# Table of ionisation energy and band gap for films that contain cadmium

For 14 films that contain cadmium, the ionisation energy and band gap were calculated with LDA using GPAW. The results are given in the table.

| crystal | crystal structure | film | ionisation energy (eV) | band gap (eV) |
|---|---|---|---|---|
| MnCdTe2(11-20) | P-3m1 | 4.1 Å | 5.20 | 0.21 |
| CdSe(110) | rock salt | 4.0 Å | 5.27 | 0.65 |
| ZnCd2Te2Se(010) | Imm2 | 6.5 Å | 5.29 | 1.06 |
| CdTe(10-10) | wurtzite | 15.7 Å | 5.38 | 1.05 |
| Cd2SeS(110) | P4/mmm | 5.5 Å | 5.43 | 0.53 |
| Cd3Te2Se(11-20) | P3m1 | 6.7 Å | 5.49 | 1.39 |
| Zn2CdTe3(11-20) | P3m1 | 4.3 Å | 5.54 | 2.16 |
| CdHgTeSe(11-20) | P3m1 | 6.6 Å | 5.67 | 1.25 |
| CdHgSeS(11-20) | R3m | 6.3 Å | 5.70 | 1.11 |
| CdHgTeS(11-20) | P3m1 | 4.3 Å | 5.72 | 1.81 |
| ZnCdHgS3(010) | Imm2 | 5.9 Å | 5.81 | 1.31 |
| ZnCdO2(11-20) | R3m | 6.6 Å | 6.03 | 0.86 |
| MgZn2CdO4(11-20) | P3m1 | 6.5 Å | 6.18 | 1.45 |
| MgCdS2(11-20) | P3m1 | 8.1 Å | 6.51 | 2.44 |

Crystals with a higher ionisation energy tend to have a larger band gap, although not without exception. ZnCdO2(11-20) and Cd3Te2Se(11-20) do not follow this trend. ZnCdO2(11-20) has the higher ionisation energy (6.03 eV against 5.49 eV), but its band gap is smaller (0.86 eV against 1.39 eV).

ZnCdHgS3(010) and Zn2CdTe3(11-20) also depart from the trend. ZnCdHgS3(010) has the higher ionisation energy (5.81 eV against 5.54 eV) but the smaller band gap (1.31 eV against 2.16 eV). The highest ionisation energy in the table is found for MgCdS2(11-20), with 6.51 eV. The lowest ionisation energy is that of MnCdTe2(11-20), with 5.20 eV.